## Calculated change in volume per atom and distance to the site's neighbours for point defects in crystals that contain antimony

The table lists change in volume per atom and distance to the site's neighbours for 6 point defects in crystals that contain antimony, all calculated at the PBEsol level with VASP.

| crystal | crystal structure | defect | change in volume (%) | mean distance to neighbours (Å) |
|---|---|---|---|---|
| NiSbS | P2_13 | Ge-doped, cell of 24 atoms | -1.633 | 2.454 |
| Al5GaSb2As4 | Cm | Zn-doped, cell of 24 atoms | -0.626 | 2.465 |
| SrAl2InSb | P3m1 | 25% Sn | 0.149 | 2.744 |
| In3SbAsP | Imm2 | Sn-doped, cell of 30 atoms | -0.034 | 2.760 |
| CdSnSb2 | I-42d | 12.5% In, +0.75% biaxial strain in the (001) plane | -0.313 | 2.814 |
| GeSnSb2 | I-42d | 25% Bi | 1.337 | 3.124 |

Broadly, where the change in volume per atom is larger, the distance to the site's neighbours is larger too. Compare SrAl2InSb with 25% Sn with CdSnSb2 with 12.5% In. The change in volume per atom of SrAl2InSb with 25% Sn is 0.149 %, that of CdSnSb2 with 12.5% In -0.313 %, and yet the distance to the site's neighbours of SrAl2InSb with 25% Sn (2.744 Å) is smaller than that of CdSnSb2 with 12.5% In (2.814 Å).